Here we list 20 crystals that contain tungsten together with their density of states near the Fermi level and density. The values are results of optB88-vdW calculations that we run in VASP. Keep in mind that the calculations do not tell us which of these crystals can be made. Some of them exist only on paper.

```
crystal            DOS within 0.2 eV of the Fermi level (states/eV per atom)  density (g/cm³)
IrW (Pmma)                                                              0.65            20.49
ReW7 (C2/m)                                                             0.62            19.21
W7Mo (C2/m)                                                             0.51            17.93
TaW2Mo (P4mm)                                                           0.44            16.24
Ta3W3N4 (P4mm)                                                          0.30            16.16
TaNbW2 (Heusler)                                                        0.70            15.69
TaWN2 (P4/mmm)                                                          0.56            15.38
TiAl2W5 (P-4m2)                                                         0.50            13.56
TaWMoN3 (R3)                                                            0.51            13.23
WC (P6_3mc)                                                             0.45            12.65
WMoN2 (P6_3/mmc)                                                        0.37            12.52
AlW (P4/mmm)                                                            0.56            11.31
TiWC (P3m1)                                                             0.35            10.71
WSiGe (I4mm)                                                            0.18            10.67
TaW2Si3Ge3 (I4mm)                                                       0.26            10.39
WSi2 (I4/mmm)                                                           0.09             9.61
NbW2Si3Ge3 (I4mm)                                                       0.27             9.29
VW2Si3Ge3 (I4mm)                                                        0.32             9.14
WMoSi3Ge (P4mm)                                                         0.11             8.47
WSi2C3 (P3m1)                                                           0.28             6.72
```

Crystals with a higher density of states near the Fermi level mostly have a higher density as well. One departure is seen for AlW, whose density of states near the Fermi level of 0.56 states/eV per atom is higher than the 0.30 states/eV per atom of Ta3W3N4, while its density of 11.31 g/cm³ is lower than the 16.16 g/cm³ of Ta3W3N4. The tendency also fails for VW2Si3Ge3 and WSiGe. VW2Si3Ge3 reaches a higher density of states near the Fermi level than WSiGe, 0.32 states/eV per atom against 0.18 states/eV per atom, and still ends up with a lower density: 9.14 g/cm³ compared with 10.67 g/cm³. The 7 crystals that contain silicon have a mean density of states near the Fermi level of 0.22 states/eV per atom, the others one of 0.50 states/eV per atom.